**Table of work function, density of states near the Fermi level and surface energy for films with (10-10) faces**

Calculations with LDA in GPAW gave the work function, density of states near the Fermi level and surface energy listed here for 8 films with (10-10) faces.

```
crystal,crystal structure,film,work function (eV),DOS within 0.2 eV of the Fermi level (states/eV per atom),surface energy (J/m²)
Hf2CN(10-10),P-3m1,10.9 Å,3.615,0.491,3.0
TiO(10-10),P-62m,7.1 Å,3.800,0.723,2.4
Hf3CN2(10-10),P-3m1,5.5 Å,4.033,0.533,3.4
Ta2NbC3(10-10),P-3m1,5.4 Å,4.534,0.368,3.9
LiCu2Sn(10-10),P6_3/mmc,10.9 Å,4.919,0.351,1.7
MoP(10-10),NiAs type,11.0 Å,4.994,0.507,1.8
TaGeC2(10-10),P6_3mc,14.1 Å,4.997,0.241,1.9
NiSe(10-10),NiAs type,9.4 Å,5.260,0.612,0.8
```

- The work function is largest for NiSe(10-10) (5.260 eV) and smallest for Hf2CN(10-10) (3.615 eV).
- Across the table, the surface energy tends to be lower in crystals whose work function is larger.
- Ta2NbC3(10-10) and Hf2CN(10-10) go against this tendency. The work function of Ta2NbC3(10-10) is larger (4.534 eV against 3.615 eV), yet its surface energy is higher: 3.9 J/m² against 3.0 J/m².
- TaGeC2(10-10) and LiCu2Sn(10-10) also break the tendency: TaGeC2(10-10) has the larger work function (4.997 eV against 4.919 eV), yet its surface energy is higher (1.9 J/m² against 1.7 J/m²).